# Calculated mean nearest-neighbour distance and surface energy for films with (311) faces

Below are mean nearest-neighbour distance and surface energy of 10 films with (311) faces. All values were calculated with MEAM using LAMMPS 22 Jul 2025.

```
crystal,crystal structure,film,mean nearest-neighbour distance (Å),surface energy (J/m²)
Cu3Pt(311),Cu3Au type,4.4 Å,2.487,1.6
Ir(311),fcc,6.9 Å,2.706,3.1
Rh(311),fcc,3.4 Å,2.687,2.7
Cu3Pd(311),Cu3Au type,5.5 Å,2.492,1.5
V(311),bcc,5.0 Å,2.269,2.6
AlNi3(311),Cu3Au type,6.4 Å,2.460,2.1
Pd(311),fcc,8.2 Å,2.689,1.7
Pt(311),fcc,3.5 Å,2.628,1.9
Co(311),fcc,13.8 Å,2.451,2.3
MnNi3(311),Cu3Au type,6.3 Å,2.446,1.9
```

Ir(311) has the largest mean nearest-neighbour distance in the table, 2.706 Å, and V(311) the smallest, 2.269 Å. Knowing the surface energy of an entry says little about its mean nearest-neighbour distance in this table.